**Calculated outward shift of the neighbours, defect formation energy and maximum shift of a host atom of point defects in crystals that contain tin**

The following table covers 14 point defects in crystals that contain tin. The outward shift of the neighbours, defect formation energy and maximum shift of a host atom given there were calculated in UPET 0.3.1 with PET-MAD-S 1.6.

```
crystal     crystal structure                                             defect  mean outward shift of neighbours (Å)  defect formation energy (eV)  max. shift of a host atom (Å)
SnP3                     R-3m                        P vacancy, cell of 31 atoms                                 -0.06                         1.339                           0.36
SnPbSeS                   R3m                 Sn-on-S antisite, cell of 28 atoms                                  0.02                         2.303                           0.15
LiMg14Sn                 Amm2  Li-on-Mg antisite (site 7 of 7), cell of 32 atoms                                 -0.01                        -0.065                           0.03
MgCu4Sn                 F-43m                       Sn vacancy, cell of 23 atoms                                 -0.06                         1.702                           0.40
Si3Sn                     R3m                Si-on-Sn antisite, cell of 28 atoms                                 -0.18                         0.083                           0.19
Mo6SnS8                   R-3          S vacancy (3-fold site), cell of 29 atoms                                  0.01                         2.542                           0.12
SnPb4Te3S2               R-3m   S-on-Te antisite (site 1 of 2), cell of 30 atoms                                 -0.19                        -0.291                           0.26
Si5Ge7Sn2                Imm2  Sn-on-Si antisite (site 1 of 3), cell of 28 atoms                                  0.18                         0.192                           0.21
Sn                   P6_3/mmc         Sn vacancy (site 1 of 2), cell of 31 atoms                                 -0.46                         2.032                           0.59
Si2GeSn                 P-4m2                       Ge vacancy, cell of 31 atoms                                 -0.36                         3.449                           0.40
SnPb              zinc blende                       Pb vacancy, cell of 31 atoms                                 -0.68                         1.585                           0.68
SnP                 rock salt                 P-on-Sn antisite, cell of 32 atoms                                 -0.11                         0.341                           0.31
SrSnP                  P4/nmm                       Sr vacancy, cell of 23 atoms                                  0.02                         5.029                           0.09
SnPb5Se2S4               Cmmm  Sn-on-Se antisite (site 1 of 2), cell of 24 atoms                                 -0.02                         2.519                           0.13
```

There is a general tendency for the outward shift of the neighbours to be smaller where the maximum shift of a host atom is larger. An exception can be seen in the Sn-on-Si antisite in Si5Ge7Sn2, whose maximum shift of a host atom (0.21 Å) is larger than that of the Li-on-Mg antisite in LiMg14Sn (0.03 Å), while its outward shift of the neighbours (0.18 Å) is larger than that of the Li-on-Mg antisite in LiMg14Sn (-0.01 Å). The maximum shift of a host atom ranges from 0.03 Å for the Li-on-Mg antisite in LiMg14Sn to 0.68 Å for the Pb vacancy in SnPb.

The defects are neutral, and their energies refer to atoms exchanged with the pure elements.